**The lattice parameter b, density and volume per atom of crystals of space group Pm that contain sulfur**

In the table I have put together the lattice parameter b, density and volume per atom of 11 crystals of space group Pm that contain sulfur. I calculated every value myself in VASP 6.6.1 at the PBE+D3(BJ) level.

| crystal | b (Å) | density (g/cm³) | volume per atom (Å³) |
|---|---|---|---|
| Re2W2Te3SeS4 | 3.2960 | 9.19 | 20.034 |
| Ta3ReTe4S4 | 3.4089 | 8.77 | 21.579 |
| PdPtTe2S2 | 3.8257 | 8.59 | 19.995 |
| TaNbW2Se7S | 3.3331 | 8.39 | 20.235 |
| NbW3Se4S4 | 3.2549 | 7.98 | 18.882 |
| ReW2MoS8 | 3.1724 | 7.11 | 17.646 |
| HfSnTe3S | 3.8081 | 6.75 | 29.189 |
| Sb4SeS3I4 | 4.0691 | 5.52 | 29.330 |
| TiSnTe2S2 | 3.6096 | 5.33 | 25.229 |
| Ti2Sn2Te3S5 | 3.6229 | 5.11 | 23.744 |
| TiMoS4 | 3.1977 | 4.34 | 17.335 |

In general I found that a larger lattice parameter b goes together with a larger volume per atom, but not in every case. I noticed at least one case that does not fit. With 3.8257 Å, the lattice parameter b of PdPtTe2S2 is larger than the 3.4089 Å of Ta3ReTe4S4, but the volume per atom of PdPtTe2S2 is smaller, at 19.995 Å³ against 21.579 Å³.

I found the largest lattice parameter b for Sb4SeS3I4, at 4.0691 Å, while the smallest belongs to ReW2MoS8, at 3.1724 Å. PdPtTe2S2 and HfSnTe3S have nearly the same lattice parameter b (3.8257 Å and 3.8081 Å), but their volumes per atom are clearly different, at 19.995 Å³ and 29.189 Å³. The mean lattice parameter b is 3.2641 Å among the 4 crystals that contain tungsten and 3.6489 Å among those that do not.